Table of gap between filled and empty levels and change in volume per atom for point defects in crystals that contain sulfur

The following table gives the gap between filled and empty levels and change in volume per atom of 6 point defects in crystals that contain sulfur. The values are results of SCAN+rVV10 calculations carried out in VASP.

<table>
<tr><th>crystal</th><th>crystal structure</th><th>defect</th><th>gap between filled and empty levels (eV)</th><th>change in volume (%)</th></tr>
<tr><td>AlAgS2</td><td>P3m1</td><td>12.5% Se</td><td>2.049</td><td>1.9</td></tr>
<tr><td>ScZrAgS4</td><td>Imma</td><td>O-doped, cell of 28 atoms</td><td>0.799</td><td>-2.5</td></tr>
<tr><td>TiS3</td><td>P2_1/m</td><td>Te-doped, cell of 32 atoms</td><td>0.519</td><td>2.7</td></tr>
<tr><td>GaS</td><td>P6_3/mmc</td><td>25% C</td><td>0.000</td><td>-5.9</td></tr>
<tr><td>Cu2ZnSnS4</td><td>I-42m</td><td>Lu-doped, cell of 32 atoms</td><td>0.000</td><td>0.7</td></tr>
<tr><td>TiS2</td><td>I4_1/amd</td><td>Sb-doped, cell of 24 atoms</td><td>0.000</td><td>3.2</td></tr>
</table>

The change in volume per atom and the gap between filled and empty levels show no evident connection here.